### Calculated mean nearest-neighbour distance, density and minimum direct gap of crystals that contain sulfur

The values below are calculated with HSE06+D3 in VASP and cover the mean nearest-neighbour distance, density and minimum direct gap of 9 crystals that contain sulfur. Unlike the other columns, the mean atomic mass comes directly from the formula rather than from the calculations.

\begin{tabular}{lrrrr}
\hline
crystal & mean nearest-neighbour distance (Å) & density (g/cm³) & minimum direct gap (eV) & mean atomic mass (u) \\
\hline
H4CSN2 (Pmc2\_1) & 1.1391 & 1.4 & 4.600 & 10 \\
H6C8S (P2\_1) & 1.1991 & 1.4 & 3.558 & 9 \\
H2C10SO2F4 (P-1) & 1.3082 & 1.9 & 4.256 & 14 \\
H2C9S2N2Cl2 (P-1) & 1.3650 & 1.9 & 2.132 & 16 \\
H2C9S2I2N2 (P-1) & 1.4088 & 2.6 & 2.256 & 27 \\
Mg2Al2Te2S3 (P-3m1) & 2.4185 & 3.5 & 3.721 & 50 \\
Zr2PtS6 (P-31m) & 2.4440 & 4.7 & 2.264 & 63 \\
Ga2Bi2Te3S3 (Pm) & 2.6344 & 6.4 & 0.738 & 104 \\
Bi2Te2S (R-3m) & 3.0049 & 7.4 & 0.728 & 141 \\
\hline
\end{tabular}

- The largest minimum direct gap belongs to H4CSN2, with 4.600 eV. At the other end, the minimum direct gap of Bi2Te2S is smallest, with 0.728 eV.
- A larger mean nearest-neighbour distance largely goes together with a smaller minimum direct gap, though not for every pair of crystals.
- The tendency does not hold for Mg2Al2Te2S3 and H2C9S2N2Cl2. With a mean nearest-neighbour distance of 2.4185 Å, Mg2Al2Te2S3 exceeds H2C9S2N2Cl2 (1.3650 Å) in this respect, but its minimum direct gap of 3.721 eV is larger than that of H2C9S2N2Cl2, which is 2.132 eV.